## Calculated values for crystals of four elements: elastic constant C11, longitudinal speed of sound, formation energy and elastic constant C13

Collected below are the elastic constant C11, longitudinal speed of sound, formation energy and elastic constant C13 of 8 crystals of four elements, obtained from SevenNet-l3i5 calculations carried out with SevenNet 0.13.0.

| crystal | C11 (GPa) | longitudinal speed of sound (km/s) | formation energy (eV/atom) | C13 (GPa) |
|---|---|---|---|---|
| HfTi3CN3 (P4mm) | 480 | 8.0 | −1.58 | 163 |
| CaTaNO2 (P4mm) | 276 | 5.0 | −2.31 | 86 |
| BaTaAsO2 (P4/mmm) | 269 | 5.3 | −1.80 | 36 |
| Al3CoNiPt (P4mm) | 212 | 5.2 | −0.76 | 172 |
| Gd8SeS3O8 (P-3m1) | 174 | 4.9 | −3.13 | 71 |
| CsAlSiO4 (P6_3) | 111 | 5.9 | −2.78 | 38 |
| Al4GaSb3P2 (R3m) | 90 | 4.8 | −0.29 | 36 |
| MgCdPb2Sb4 (I-4) | 36 | 2.6 | −0.03 | 27 |

The table shows a general tendency for the elastic constant C11 to rise with the longitudinal speed of sound, even if individual crystals depart from it. A comparison of CsAlSiO4 with CaTaNO2 runs the other way. With 5.9 km/s against 5.0 km/s, the longitudinal speed of sound of CsAlSiO4 is higher, while its elastic constant C11, 111 GPa against 276 GPa, is lower. At the upper end of the longitudinal speed of sound values stands HfTi3CN3 with 8.0 km/s. The lower end is held by MgCdPb2Sb4, with 2.6 km/s.